**Results for films with (11-20) faces: work function and density of states near the Fermi level**

The table below lists the work function and density of states near the Fermi level of 9 films with (11-20) faces, all of which were calculated with PBEsol in SIESTA.

```json
[
  {"crystal": "Sc2In(11-20)", "crystal structure": "P6_3/mmc", "film": "10.0 Å", "work function (eV)": 3.3, "DOS within 0.2 eV of the Fermi level (states/eV per atom)": 1.29},
  {"crystal": "Al3Ni(11-20)", "crystal structure": "R-3m", "film": "4.2 Å", "work function (eV)": 4.2, "DOS within 0.2 eV of the Fermi level (states/eV per atom)": 0.62},
  {"crystal": "CoNiSi4(11-20)", "crystal structure": "R-3m", "film": "5.7 Å", "work function (eV)": 4.8, "DOS within 0.2 eV of the Fermi level (states/eV per atom)": 0.57},
  {"crystal": "NiMoP2(11-20)", "crystal structure": "P6_3/mmc", "film": "6.6 Å", "work function (eV)": 4.8, "DOS within 0.2 eV of the Fermi level (states/eV per atom)": 0.55},
  {"crystal": "CaSi2(11-20)", "crystal structure": "R-3m", "film": "3.8 Å", "work function (eV)": 3.4, "DOS within 0.2 eV of the Fermi level (states/eV per atom)": 0.46},
  {"crystal": "AuPd2Sn2(11-20)", "crystal structure": "P3m1", "film": "8.9 Å", "work function (eV)": 4.5, "DOS within 0.2 eV of the Fermi level (states/eV per atom)": 0.43},
  {"crystal": "TiTaAl2Ru4(11-20)", "crystal structure": "R-3m", "film": "10.7 Å", "work function (eV)": 4.4, "DOS within 0.2 eV of the Fermi level (states/eV per atom)": 0.41},
  {"crystal": "Si3GeSn2C4(11-20)", "crystal structure": "R3m", "film": "5.1 Å", "work function (eV)": 4.6, "DOS within 0.2 eV of the Fermi level (states/eV per atom)": 0.33},
  {"crystal": "ZnCu(11-20)", "crystal structure": "R-3m", "film": "7.8 Å", "work function (eV)": 3.9, "DOS within 0.2 eV of the Fermi level (states/eV per atom)": 0.28}
]
```

Within this set, the density of states near the Fermi level does not follow the work function in any recognisable way.